**Band gap and density of crystals of space group Pmn2_1 that contain arsenic**

For 10 crystals of space group Pmn2_1 that contain arsenic I computed the band gap and density using r2SCAN as implemented in GPAW. The values are collected below.

```
crystal       band gap (eV)  density (g/cm³)
AlInAsP                1.75              4.3
Al2AsP                 1.74              3.1
Al3AsP2                1.65              2.8
Ga2AsP                 1.55              4.7
AlInSbAs               0.53              5.0
In2AsP                 0.51              5.2
GaInAs2                0.36              5.4
Cu3AsS4                0.18              4.5
Ga2In4Sb3As3           0.00              5.6
In2AsN                 0.00              6.3
```

On the whole, the density is lower where the band gap is larger. Compare AlInAsP with Al3AsP2: the first has the larger band gap (1.75 eV against 1.65 eV) and still the higher density (4.3 g/cm³ against 2.8 g/cm³). Another case that does not fit is AlInSbAs compared with Cu3AsS4. The band gap of AlInSbAs is larger (0.53 eV for AlInSbAs, 0.18 eV for Cu3AsS4), while its density is higher (5.0 g/cm³ for AlInSbAs, 4.5 g/cm³ for Cu3AsS4). The density grows steadily along Al2AsP 3.1 g/cm³, Ga2AsP 4.7 g/cm³, In2AsP 5.2 g/cm³. These results say nothing about whether each crystal can actually be made, and some exist only on paper.